Computed volume per atom and density of selected crystals that contain yttrium

Listed are 9 crystals that contain yttrium with their volume per atom and density, as calculated by PBE in VASP. The column of mean atomic mass is derived from the chemical formula alone.

| crystal | volume per atom (Å³) | mean atomic mass (u) | density (g/cm³) |
|---|---|---|---|
| YN (WC type) | 14.9 | 51 | 5.74 |
| YW3 (Cu3Au type) | 18.7 | 160 | 14.21 |
| Y2Si2F (I4/mmm) | 19.6 | 51 | 4.29 |
| YAuS2 (P4/mmm) | 21.0 | 87 | 6.92 |
| Y3F2 (P-3m1) | 22.5 | 61 | 4.50 |
| Y2Ge3 (P-6m2) | 23.7 | 79 | 5.54 |
| NaY (rock salt) | 33.2 | 56 | 2.80 |
| Na2Y (Immm) | 35.2 | 45 | 2.12 |
| PrYSe3 (P1) | 36.2 | 93 | 4.28 |

A higher density mostly goes with a smaller volume per atom. One departure from this is found for Y2Ge3 compared with Y2Si2F. The density is higher for Y2Ge3 (5.54 g/cm³ against 4.29 g/cm³), but the volume per atom is larger (23.7 Å³ against 19.6 Å³). The mean atomic mass is 79 u for Y2Ge3 and 51 u for Y2Si2F. This difference is why Y2Ge3 is denser although its volume per atom is larger: density is mean atomic mass divided by volume per atom. A similar density does not imply a similar volume per atom: Y2Si2F and PrYSe3, with 4.29 g/cm³ and 4.28 g/cm³, have a volume per atom of 19.6 Å³ and 36.2 Å³, respectively. For PrYSe3, a volume per atom of 36.2 Å³ is obtained, the largest in the table. The smallest, 14.9 Å³, is obtained for YN. PBE usually gives volumes slightly larger than measured, and hence densities slightly too low.